Below, 8 point defects in crystals that contain caesium are compared by their change in volume per atom, distance to the site's neighbours and substitution energy. Every entry is a calculated result, obtained with PBEsol in the unnamed plane-wave code.

```
crystal,crystal structure,defect,change in volume (%),mean distance to neighbours (Å),substitution energy (eV)
Cs2TeCl6,Fm-3m,"In-doped, cell of 36 atoms",-1.453,2.53,-0.82
CsHClF,Ima2,"O-doped, cell of 32 atoms",-1.238,1.03,2.11
CsAgF3,I4/mcm,"Ba-doped, cell of 30 atoms",-0.524,2.94,-3.77
CsOs2O6,Fd-3m,"C-doped, cell of 36 atoms",0.649,1.81,3.99
CsEuSi4,Pmmm,"Al-doped, cell of 24 atoms",0.726,2.44,0.61
CsO2,I4/mmm,"N-doped, −2% biaxial strain in the (001) plane, cell of 24 atoms",0.935,1.18,1.16
Cs2AlAgCl6,Fm-3m,"Ge-doped, cell of 40 atoms",1.106,2.50,2.85
Cs3RbF4,Pm-3m,"Ba-doped, cell of 32 atoms",3.549,2.59,0.22
```

The table shows a tendency for the substitution energy to decrease as the distance to the site's neighbours increases. The tendency does not hold for C-doped CsOs2O6 and O-doped CsHClF. Of the two, C-doped CsOs2O6 has the larger distance to the site's neighbours, at 1.81 Å compared with 1.03 Å. Its substitution energy, however, is higher: 3.99 eV compared with 2.11 eV. The substitution energy ranges from -3.77 eV for Ba-doped CsAgF3 to 3.99 eV for C-doped CsOs2O6.